For 9 elemental crystals we list here the Young's modulus, elastic constant C12, elastic constant C44 and elastic constant C11, which were obtained from calculations with CHGNet 0.3.0, carried out in the chgnet package.

| crystal | Young's modulus (GPa) | C12 (GPa) | C44 (GPa) | C11 (GPa) |
|---|---|---|---|---|
| Mo (bcc) | 136.9 | 254.4 | 43 | 367 |
| W (bcc) | 150.7 | 235.9 | 62 | 322 |
| Rh (fcc) | 155.2 | 203.8 | 77 | 273 |
| Co (fcc) | 122.0 | 108.3 | 82 | 146 |
| Fe (bcc) | 71.3 | 108.3 | 78 | 111 |
| Ti (hcp) | 26.5 | 80.3 | 8 | 100 |
| Al (hcp) | 33.0 | 50.7 | 9 | 80 |
| Al (fcc) | 26.6 | 46.6 | 11 | 61 |
| Ac (fcc) | 12.1 | 23.5 | 8 | 27 |

The highest elastic constant C11 in the table belongs to Mo and the lowest to Ac, the two values being 367 GPa and 27 GPa. The elastic constant C11 and the elastic constant C12 tend to go together: where the elastic constant C11 is higher, the elastic constant C12 is mostly higher as well. A mean elastic constant C11 of 267 GPa is found for the 3 crystals that have the bcc structure, and of 114 GPa for the rest.